**Crystals that contain oxygen: density, mean nearest-neighbour distance and maximum atomic spin moment**

The table holds density, mean nearest-neighbour distance and maximum atomic spin moment for 9 crystals that contain oxygen. The values come from PBE calculations run in GPAW.

```
crystal,structure,density (g/cm³),mean nearest-neighbour distance (Å),max. spin moment of an atom (μB)
MnAlO3,P-1,4.43,1.8807,3.49
VO2,P4_2nm,4.55,1.8397,0.81
TiNbV2O8,Cmm2,4.76,1.9215,1.41
Ti2MnZnO6,R3,4.79,1.9297,4.23
TiFeO3,R3c,4.81,1.9442,3.39
BaSrMnSnO6,P3m1,5.39,2.1141,2.73
Ba4Nb2AlFeO12,Amm2,6.18,2.1238,3.91
YCr2BiO6,R3,6.54,2.0847,2.71
Ba2VMoO6,P4/mmm,6.59,2.1730,1.10
```

The tendency is clear but not strict: a higher density usually means a larger mean nearest-neighbour distance. VO2 goes against this: its density is higher than that of MnAlO3 (4.55 g/cm³ against 4.43 g/cm³), yet its mean nearest-neighbour distance is smaller (1.8397 Å against 1.8807 Å). Mean nearest-neighbour distance ranges from 1.8397 Å for VO2 to 2.1730 Å for Ba2VMoO6.

Densities from PBE are usually slightly too low, because its volumes are slightly larger than measured. These results say nothing about whether all the crystals can be made, and some are purely hypothetical.